**Computed mean nearest-neighbour distance and surface energy across films that contain aluminium**

Each row below is one of 7 films that contain aluminium, with its mean nearest-neighbour distance and surface energy as calculated by VASP 6.6.1 using PBEsol.

| crystal | crystal structure | film | mean nearest-neighbour distance (Å) | surface energy (J/m²) |
|---|---|---|---|---|
| AlBSbN(11-20) | R3m | 8.5 Å | 1.785 | 0.532 |
| Al4Co(001) | I4/m | 5.7 Å | 2.534 | 1.396 |
| ScAlP2(11-20) | P3m1 | 4.0 Å | 2.349 | 0.767 |
| SrAl4(100) | I4/mmm | 4.4 Å | 2.810 | 0.963 |
| ScZnAlO4(11-20) | R3m | 6.5 Å | 1.877 | 0.410 |
| Al3CoNiPt(010) | Amm2 | 4.1 Å | 2.491 | 1.859 |
| Al2GaInS6(010) | Cm | 7.4 Å | 2.253 | 0.550 |

Crystals with a higher surface energy tend to have a larger mean nearest-neighbour distance as well, though not in every case. An example that goes the other way: the surface energy of Al3CoNiPt(010) (1.859 J/m²) is higher than that of SrAl4(100) (0.963 J/m²), and still Al3CoNiPt(010) has a smaller mean nearest-neighbour distance, 2.491 Å compared with 2.810 Å. Of all entries, AlBSbN(11-20) has the smallest mean nearest-neighbour distance and SrAl4(100) the largest, at 1.785 Å and 2.810 Å respectively.